**Calculated Young's modulus and elastic constant C33 of crystals that contain silicon**

For 19 crystals that contain silicon, the Young's modulus and elastic constant C33 listed here were calculated with MACE-MPA-0, using MACE.

| crystal | structure | Young's modulus (GPa) | C33 (GPa) |
|---|---|---|---|
| Si7GeC8 | P3m1 | 371 | 519 |
| NbSi2 | P6_222 | 338 | 475 |
| ScTaSi2O8 | I-4m2 | 248 | 457 |
| ZrNbSi2O8 | I-4m2 | 226 | 436 |
| HfSi2PbO8 | I-4m2 | 202 | 425 |
| HfTaSiC | P4/mmm | 265 | 331 |
| Ru2MoSi6 | I4/mmm | 222 | 325 |
| HfSiC2 | P3m1 | 65 | 290 |
| Ti4SiGe | P-6m2 | 189 | 282 |
| Ni8Si7Ge | R3 | 164 | 253 |
| Ni4Si3Sn | R3 | 72 | 188 |
| CeCo2SiGe | I4mm | 167 | 183 |
| Hf2Si2SeS | P4mm | 220 | 174 |
| TiPdSi | P4/nmm | 143 | 162 |
| Si4GeSn | P3m1 | 91 | 142 |
| Pd4Si3Ge | R3 | 47 | 141 |
| SmHfSi | I4/mmm | 101 | 133 |
| Si9Ge | I-4m2 | 121 | 126 |
| ZnSiS3 | R3c | 33 | 90 |

In general, a higher elastic constant C33 goes together with a higher Young's modulus, though not in every case. Against this tendency, HfSiC2 has a higher elastic constant C33 than Hf2Si2SeS (290 GPa against 174 GPa) but a lower Young's modulus (65 GPa against 220 GPa). At the top of the range in Young's modulus stands Si7GeC8 with 371 GPa, while ZnSiS3, with 33 GPa, sits at the bottom.